### A table of crystals that contain erbium: elastic constant C12 and elastic constant C33

For each of 18 crystals that contain erbium, the table gives the elastic constant C12 and elastic constant C33, computed with MACE-MPA-0 using the MACE code.

| crystal | C12 (GPa) | C33 (GPa) |
|---|---|---|
| CsErSe4 (P4/nbm) | 44.03 | 64 |
| ErLu (WC type) | 34.42 | 106 |
| ErNiCuSi2 (I-4m2) | 60.28 | 208 |
| ErCo4Si (P-6m2) | 113.79 | 263 |
| ErBi2ClO4 (P4/mmm) | 86.18 | 71 |
| ErP2 (P6/mmm) | 108.89 | 228 |
| ErNiRuSi2 (I-4m2) | 95.54 | 235 |
| ErCoAuB2 (I-4m2) | 134.52 | 282 |
| ErNbO2 (R-3m) | 174.46 | 378 |
| ErNbC2 (R-3m) | 124.39 | 386 |
| ErCoCuB2 (I-4m2) | 112.14 | 202 |
| ErCoAgB2 (I-4m2) | 115.85 | 226 |
| Er2ZnSi (P4/mmm) | 78.47 | 139 |
| ErFeNiSi2 (I-4m2) | 63.24 | 208 |
| ErTaO4 (I-4m2) | 97.28 | 210 |
| CsErS4 (P4/nbm) | 45.02 | 78 |
| ErTlTeSe (R3m) | 16.08 | 57 |
| LaErO3 (P3m1) | 137.49 | 145 |

As a loose trend, the elastic constant C12 is higher in those crystals whose elastic constant C33 is higher. One pair that breaks the pattern is ErNiRuSi2 and LaErO3. Although ErNiRuSi2 has a higher elastic constant C33 (235 GPa, compared with 145 GPa for LaErO3), its elastic constant C12 is lower (95.54 GPa, compared with 137.49 GPa). Moving one element down its group, the elastic constant C12 rises at every step: ErCoCuB2 112.14 GPa, ErCoAgB2 115.85 GPa, ErCoAuB2 134.52 GPa. No crystal in the table has an elastic constant C12 above that of ErNbO2, which comes to 174.46 GPa, and none falls below that of ErTlTeSe, at 16.08 GPa.